Crystals that contain cadmium, calculated density and volume per atom

The density and volume per atom of 14 crystals that contain cadmium were calculated with PBE, using VASP, and are given in the table. Mean atomic mass is not a calculated result. It follows from the formula.

```json
[
  {"crystal": "ZnCd2Se2S", "structure": "P6/mmm", "density (g/cm³)": 3.72, "volume per atom (Å³)": 35.74, "mean atomic mass (u)": 80.0},
  {"crystal": "CdTe4", "structure": "P4/mmm", "density (g/cm³)": 5.93, "volume per atom (Å³)": 34.85, "mean atomic mass (u)": 124.6},
  {"crystal": "CdS5", "structure": "P2_12_12", "density (g/cm³)": 2.31, "volume per atom (Å³)": 32.71, "mean atomic mass (u)": 45.5},
  {"crystal": "Mg4Cd", "structure": "P-43m", "density (g/cm³)": 2.44, "volume per atom (Å³)": 28.55, "mean atomic mass (u)": 41.9},
  {"crystal": "ZnCd2SeS2", "structure": "I4/mmm", "density (g/cm³)": 4.24, "volume per atom (Å³)": 28.30, "mean atomic mass (u)": 72.2},
  {"crystal": "Rb2ScCdC6N6", "structure": "Fm-3m", "density (g/cm³)": 2.03, "volume per atom (Å³)": 24.74, "mean atomic mass (u)": 30.3},
  {"crystal": "Mg2CdS", "structure": "P6/mmm", "density (g/cm³)": 3.39, "volume per atom (Å³)": 23.64, "mean atomic mass (u)": 48.3},
  {"crystal": "CdS", "structure": "Fdd2", "density (g/cm³)": 5.08, "volume per atom (Å³)": 23.59, "mean atomic mass (u)": 72.2},
  {"crystal": "CdTeSe4", "structure": "F-43m", "density (g/cm³)": 6.54, "volume per atom (Å³)": 23.53, "mean atomic mass (u)": 92.6},
  {"crystal": "InCd4O", "structure": "P4/mmm", "density (g/cm³)": 7.52, "volume per atom (Å³)": 21.35, "mean atomic mass (u)": 96.7},
  {"crystal": "Cd4SeS3", "structure": "P4/mmm", "density (g/cm³)": 6.13, "volume per atom (Å³)": 21.15, "mean atomic mass (u)": 78.1},
  {"crystal": "Cd3O2", "structure": "P-3m1", "density (g/cm³)": 6.49, "volume per atom (Å³)": 18.89, "mean atomic mass (u)": 73.8},
  {"crystal": "MgCd2O3", "structure": "Cmmm", "density (g/cm³)": 4.91, "volume per atom (Å³)": 16.75, "mean atomic mass (u)": 49.5},
  {"crystal": "CdH2", "structure": "P4/nmm", "density (g/cm³)": 5.23, "volume per atom (Å³)": 12.10, "mean atomic mass (u)": 38.1}
]
```

On the whole, density follows mean atomic mass: the higher the mean atomic mass, the higher the density, with exceptions. One exception: the mean atomic mass of ZnCd2Se2S is higher than that of CdH2, 80.0 u against 38.1 u, yet its density, 3.72 g/cm³, is lower than 5.23 g/cm³.

The lower density of ZnCd2Se2S comes from a larger volume per atom (35.74 Å³, against 12.10 Å³ for CdH2), which more than makes up for its heavier atoms. Of all entries, InCd4O has the highest density, 7.52 g/cm³, and Rb2ScCdC6N6 the lowest density, 2.03 g/cm³.